# Calculated electron affinity and ionisation energy of films with (001) faces

The data set covers 9 films with (001) faces. Their electron affinity and ionisation energy are computed values, from PW91 calculations run in SIESTA 5.4.2. Structures were taken as relaxed with PBEsol prior to the calculations reported here.

```
crystal         crystal structure                    film  electron affinity (eV)  ionisation energy (eV)
MnO2(001)                    Pnma                   9.3 Å                    5.96                    6.41
SiGeO4(001)                  P2_1                  14.1 Å                    5.31                    8.00
TiO2(001)                    C2/m                  18.8 Å                    4.23                    6.78
Pb2P2S7(001)                   C2                  14.6 Å                    4.00                    5.78
K3SbS4(001)                 I-43m                   7.7 Å                    3.26                    5.57
ScN(001)                rock salt                   8.9 Å                    3.21                    3.25
HfO2(001)                  P2_1/c                  10.3 Å                    3.13                    6.92
AlInSi2O7(001)                  –  9 Å, In at the surface                    2.79                    4.98
NaClO4(001)                  Cmcm                   7.1 Å                    1.59                    7.39
```

The largest electron affinity in the table belongs to MnO2(001) (5.96 eV), and the smallest to NaClO4(001) (1.59 eV). The ionisation energy of a crystal here gives little indication of its electron affinity.